The table lists the layer spacing and band gap of 12 sheets that contain bismuth, calculated with PBE+D3(BJ) in Quantum ESPRESSO 7.5.

| crystal | form | layer spacing (Å) | band gap (eV) |
|---|---|---|---|
| LiBiCl4 | 2 layers | 5.93 | 2.887 |
| BiTeCl | 2 layers | 6.28 | 1.075 |
| BiTeI | 3 layers | 6.86 | 0.871 |
| BiClO | 2 layers | 7.44 | 2.698 |
| BiIO | 3 layers | 9.14 | 1.561 |
| BiSbSe3 | 2 layers | 9.47 | 0.379 |
| Bi2TeSeS | 2 layers | 9.62 | 0.503 |
| BiSbTe2Se | 2 layers | 9.88 | 0.448 |
| Bi2S3 | turned 180°, S over S | 10.14 | 0.997 |
| Bi2Te3 | turned 180°, Te over a deeper Te | 10.35 | 0.657 |
| BiSbTe3 | parallel, Te over Sb | 10.44 | 0.554 |
| Bi3Se4 | 2 layers | 12.47 | 0.000 |

A larger band gap mostly goes with a smaller layer spacing. An exception is Bi2Te3: its band gap is larger than that of BiSbSe3 (0.657 eV against 0.379 eV), yet its layer spacing is larger (10.35 Å against 9.47 Å). No crystal in the table exceeds the layer spacing of Bi3Se4 (12.47 Å), and none falls below that of LiBiCl4 (5.93 Å).